### Films that contain arsenic: computed work function and surface energy

For 18 films that contain arsenic, the work function and surface energy were calculated with PBEsol using the unnamed plane-wave code. The values are given below.

```
crystal	crystal structure	film	work function (eV)	surface energy (J/m²)
Ta2AsP(11-20)	P-6m2	8.3 Å	4.3	2.560
MnCrAs2(010)	Pmc2_1	6.1 Å	3.9	2.280
MoAs2(010)	C2/m	9.8 Å	4.7	1.618
CaFe2As2(100)	I4/mmm	7.9 Å	4.1	1.593
Co2SbAs(010)	Cm	5.5 Å	4.7	1.545
Hf3As2S3(10-10)	P-62m	12.3 Å	4.4	1.532
Sc6As2S(010)	C2/m	5.6 Å	3.4	1.515
Hf2AsP(11-20)	P6_3/mmc	3.7 Å	4.7	1.483
CeGaNi2As(100)	I4mm	8.1 Å	4.0	1.480
NbMoAs2(10-10)	P-3m1	5.8 Å	4.6	1.479
BaFe2As2(100)	I4/mmm	5.9 Å	3.2	1.334
KFe2As2(101)	I4/mmm	7.1 Å	4.0	1.052
Ca3Ag3SbAs2(10-10)	P-62m	18.7 Å	2.3	0.998
NiAsO4(110)	I4_1md	13.2 Å	7.0	0.726
CuSiAsS(11-20)	R3m	5.6 Å	5.2	0.651
GaIn2AsN2(010)	Imm2	3.7 Å	3.7	0.606
Ga2AgAsSe2(100)	I-4m2	10.0 Å	4.5	0.477
AuSnAs(100)	C2	16.7 Å	4.9	0.440
```

Within this table, surface energy cannot be predicted from work function in any evident way. In terms of work function, NiAsO4(110) comes out on top with 7.0 eV, and Ca3Ag3SbAs2(10-10) at the bottom with 2.3 eV.